For 6 crystals with the wurtzite structure, the table gives the shear modulus, lattice parameter a and Debye temperature as we calculate them with vdW-DF-cx, using SIESTA.

<table>
<tr><th>crystal</th><th>shear modulus (GPa)</th><th>a (Å)</th><th>elastic Debye temperature (K)</th></tr>
<tr><td>MgSe</td><td>14.2</td><td>4.269</td><td>236.28</td></tr>
<tr><td>ZnO</td><td>35.1</td><td>3.260</td><td>367.53</td></tr>
<tr><td>GaN</td><td>105.6</td><td>3.209</td><td>614.15</td></tr>
<tr><td>AlN</td><td>119.9</td><td>3.126</td><td>919.33</td></tr>
<tr><td>SiC</td><td>187.3</td><td>3.098</td><td>1150.96</td></tr>
<tr><td>BN</td><td>383.2</td><td>2.557</td><td>1895.07</td></tr>
</table>

MgSe has the largest lattice parameter a in the table, 4.269 Å, and BN has the smallest lattice parameter a, 2.557 Å. The ranking by lattice parameter a runs exactly opposite to the ranking by shear modulus.